**Calculated ionisation energy, band gap and electron affinity of films with (001) faces**

The table below gives the ionisation energy, band gap and electron affinity of 12 films with (001) faces, as calculated with WC in GPAW 26.7.0. Before these calculations, the structures were relaxed with PBEsol.

```
crystal        crystal structure                     film  ionisation energy (eV)  band gap (eV)  electron affinity (eV)
MnF2(001)                 rutile                    6.6 Å                    4.52            1.5                     3.0
HfO2(001)                 rutile                    8.0 Å                    5.21            3.3                     1.9
Sc3Al2N5(001)                  –  11 Å, Al at the surface                    5.39            0.2                     5.2
SnO2(001)                 rutile                    8.0 Å                    6.48            0.6                     5.9
Ti3Se2O4(001)                  –   7 Å, Se at the surface                    6.16            0.5                     5.6
SiO2(001)               P4_12_12                    7.0 Å                    8.08            3.7                     4.4
KF(001)                rock salt                   16.0 Å                    6.04            5.4                     0.7
Sn2PbSe3(001)                  –   9 Å, Sn at the surface                    4.33            0.2                     4.1
AgAsO2(001)                   C2                   12.6 Å                    5.17            2.2                     2.9
MgS(001)               rock salt                   12.9 Å                    5.50            2.8                     2.7
ZnO(001)               rock salt                    8.5 Å                    5.21            0.8                     4.4
Si(001)                  diamond          9.5 Å, H-capped                    5.01            1.3                     3.7
```

Where the electron affinity is larger, the band gap is mostly smaller. This does not hold for SiO2(001) and MnF2(001). The electron affinity of SiO2(001) is larger (4.4 eV against 3.0 eV), but its band gap is larger, at 3.7 eV against 1.5 eV.